**Crystals of two elements: longitudinal speed of sound and phonon-limited resistivity at 300 K**

For this exercise, 10 crystals of two elements were calculated with PBEsol in the unnamed code, and the table gives their longitudinal speed of sound and phonon-limited resistivity at 300 K.

| crystal | structure | longitudinal speed of sound (km/s) | resistivity from phonons at 300 K (μΩ cm) |
|---|---|---|---|
| WC | WC type | 7.14 | 11.1 |
| Al5Co | I4/mcm | 7.09 | 33.5 |
| Mo3Ge | Pm-3n | 6.52 | 15.0 |
| Zr3C2 | P-3m1 | 6.03 | 29.7 |
| ZrIr3 | Cu3Au type | 5.35 | 10.2 |
| Cu7Rh | Fm-3m | 5.16 | 6.4 |
| ZrZn2 | cubic Laves | 5.07 | 67.5 |
| AlPd7 | Fm-3m | 5.03 | 14.5 |
| Ti3W5 | Im-3m | 4.74 | 15.9 |
| InPd3 | I4/mmm | 4.65 | 4.6 |

Comparing the phonon-limited resistivity at 300 K and the longitudinal speed of sound column, we find no clear trend between them. If we separate the 3 crystals that contain zirconium from the rest, the mean phonon-limited resistivity at 300 K is 35.8 μΩ cm for the first group and 14.4 μΩ cm for the second.